# Band gap and effective hole mass for a set of crystals that contain gallium

This table gives calculated values of band gap and effective hole mass for 12 crystals that contain gallium. The calculations were done with SCAN in GPAW 26.7.0. Before these calculations, the crystal structures were relaxed with a different method, PBEsol.

| crystal | band gap (eV) | hole mass (mₑ) |
|---|---|---|
| AlGaSbAs (R3m) | 0.715 | 0.124 |
| GaIn5P6 (P3m1) | 0.819 | 0.176 |
| Ga2O3 (R-3c) | 3.320 | 1.363 |
| GaBP2 (P3m1) | 0.581 | 0.322 |
| Ga2In4As3P3 (Cm) | 0.560 | 0.106 |
| Al4GaP5 (Imm2) | 1.912 | 0.335 |
| Ga2HgS4 (I-4) | 2.087 | 0.415 |
| Ga3AlAs4 (I-42m) | 1.101 | 0.139 |
| Ga3In5Se8 (C2) | 0.674 | 0.293 |
| AlGa3P4 (Amm2) | 1.877 | 0.253 |
| AlGaS3 (R3c) | 2.036 | 0.619 |
| Al3GaO6 (R3) | 5.582 | 1.835 |

Of the crystals in the table, Al3GaO6 has the largest effective hole mass, at 1.835 mₑ, and Ga2In4As3P3 has the smallest, at 0.106 mₑ. The band gap and the effective hole mass tend to rise together in this table, although not without exception. Not every pair follows this. The effective hole mass of Ga3AlAs4 (0.139 mₑ) is smaller than that of GaBP2 (0.322 mₑ), even though Ga3AlAs4 has a larger band gap, 1.101 eV against 0.581 eV. Averaged over the 3 crystals that contain arsenic, the effective hole mass is 0.123 mₑ, compared with 0.623 mₑ for the remaining crystals.